We calculated the maximum zone-centre phonon frequency without LO shift and mean nearest-neighbour distance of 7 crystals that contain manganese. The method was PBE. The calculations ran in SIESTA.

```
crystal,structure,"max. phonon at Γ, no LO shift (cm⁻¹)",mean nearest-neighbour distance (Å)
MnSe,rock salt,124.39,2.733
CaMnSb2,I4/mmm,200.20,2.977
MnAuSi,half-Heusler,225.47,2.606
MnNi,CsCl type,242.76,2.532
MnNi,P4/mmm,247.10,2.531
MnO,rock salt,270.85,2.235
MnHgS2,P-4m2,290.16,2.458
```

No crystal in the table has a maximum zone-centre phonon frequency without LO shift above that of MnHgS2, which is 290.16 cm⁻¹. No crystal has one below that of MnSe, which is 124.39 cm⁻¹. Compare the maximum zone-centre phonon frequency without LO shift with the mean nearest-neighbour distance. Where the maximum zone-centre phonon frequency without LO shift is higher, the mean nearest-neighbour distance tends to be smaller. Not every pair follows the trend. For CaMnSb2, the maximum zone-centre phonon frequency without LO shift is 200.20 cm⁻¹ and the mean nearest-neighbour distance is 2.977 Å. For MnSe, they are 124.39 cm⁻¹ and 2.733 Å. So CaMnSb2 has the higher maximum zone-centre phonon frequency without LO shift but the larger mean nearest-neighbour distance.